Using VASP 6.6.1 with HSE06, I calculated the minimum direct gaps of 20 crystals of space group Cmcm that contain oxygen, and these are the values. I used structures that had been relaxed beforehand with PBEsol. The mean atomic mass is taken from the formula and is not an output of the calculations.

| crystal | mean atomic mass (u) | minimum direct gap (eV) |
|---|---|---|
| SiO2 | 20 | 7.23 |
| CuH2ClO | 23 | 3.13 |
| CsAuO | 115 | 2.55 |
| NaLiCrO4 | 21 | 4.03 |
| Cs2PbO3 | 87 | 2.98 |
| TaVO5 | 45 | 2.18 |
| TaCuO3 | 58 | 2.62 |
| Li4ZrO4 | 20 | 6.36 |
| TaNbO5 | 51 | 2.68 |
| Rb2PbO3 | 71 | 2.81 |
| CsCuO2 | 57 | 3.20 |
| CdSO4 | 35 | 5.43 |
| LiH2ClO | 12 | 7.18 |
| LiCuO | 29 | 2.68 |
| LiTaO3 | 47 | 5.35 |
| Li4GeO4 | 18 | 6.13 |
| K2PbO3 | 56 | 2.62 |
| SrZrO3 | 45 | 5.17 |
| CsAgO | 86 | 2.54 |
| NaH2ClO | 15 | 6.70 |

The mean atomic mass and the minimum direct gap tend to run against each other: a higher mean atomic mass mostly comes with a smaller minimum direct gap. Compared with TaVO5, Cs2PbO3 has a higher mean atomic mass (87 u against 45 u) and still a minimum direct gap that is larger (2.98 eV against 2.18 eV).

CsCuO2 likewise does not follow the tendency when compared with LiCuO. Its mean atomic mass is higher (57 u versus 29 u), but its minimum direct gap is larger (3.20 eV versus 2.68 eV). Along K2PbO3 2.62 eV, Rb2PbO3 2.81 eV, Cs2PbO3 2.98 eV, one element goes down a group of the periodic table and the minimum direct gap goes up throughout.